# Crystals of space group P-3m1 that contain nitrogen: density of states near the Fermi level and lattice parameter a

Values of density of states near the Fermi level and lattice parameter a for 8 crystals of space group P-3m1 that contain nitrogen are given below. They were computed with Quantum ESPRESSO using PBE.

| crystal | DOS within 0.2 eV of the Fermi level (states/eV per atom) | a (Å) |
|---|---|---|
| Hf2CN | 0.29 | 3.1979 |
| TiMoN2 | 0.29 | 2.8626 |
| Nb2RuN3 | 0.37 | 3.2016 |
| HfTa2N3 | 0.37 | 3.1529 |
| Zr4Al2CN | 0.40 | 3.2926 |
| TaMoN2 | 0.40 | 2.8923 |
| TaWN2 | 0.41 | 2.8839 |
| TaCrN2 | 0.62 | 2.8870 |

Density of states near the Fermi level and lattice parameter a show no clear relation in this table. The 4 crystals that contain tantalum have a mean density of states near the Fermi level of 0.45 states/eV per atom. For the others, the mean is 0.34 states/eV per atom. Series with one element changing down a group: TaCrN2 0.62 states/eV per atom, TaMoN2 0.40 states/eV per atom, TaWN2 0.41 states/eV per atom. Density of states near the Fermi level is not monotonic.